## Table of distance to the site's neighbours and density of states near the Fermi level for point defects in crystals that contain scandium

Calculated values of distance to the site's neighbours and density of states near the Fermi level are given for 7 point defects in crystals that contain scandium. All calculations were carried out in GPAW at the LDA level.

| crystal | crystal structure | defect | mean distance to neighbours (Å) | DOS within 0.4 eV of the Fermi level (states/eV per atom) |
|---|---|---|---|---|
| ScN | rock salt | 12.5% Hf | 2.196 | 0.098 |
| ScTaC2 | Pmmn | 25% B | 2.285 | 0.273 |
| Sc4Co7Ge6 | Im-3m | 16.7% Si | 2.332 | 0.593 |
| ScAl3 | Cu3Au type | 25% Ti | 2.806 | 0.320 |
| ScRu3C | Pm-3m | 25% Hf | 2.816 | 0.537 |
| Li2ScTa | Pmm2 | 25% Zn | 2.854 | 0.694 |
| Sc3Ga3In2 | P-6m2 | 25% Cd | 3.044 | 0.840 |

A broad positive relation between distance to the site's neighbours and density of states near the Fermi level is observed: a larger distance to the site's neighbours mostly goes with a higher density of states near the Fermi level. A counterexample is ScAl3 with 25% Ti, whose distance to the site's neighbours (2.806 Å) is larger than that of Sc4Co7Ge6 with 16.7% Si (2.332 Å) but whose density of states near the Fermi level (0.320 states/eV per atom) is lower than the value for Sc4Co7Ge6 with 16.7% Si (0.593 states/eV per atom). Of the crystals listed, Sc3Ga3In2 with 25% Cd has the largest distance to the site's neighbours, 3.044 Å, and ScN with 12.5% Hf has the smallest distance to the site's neighbours, 2.196 Å.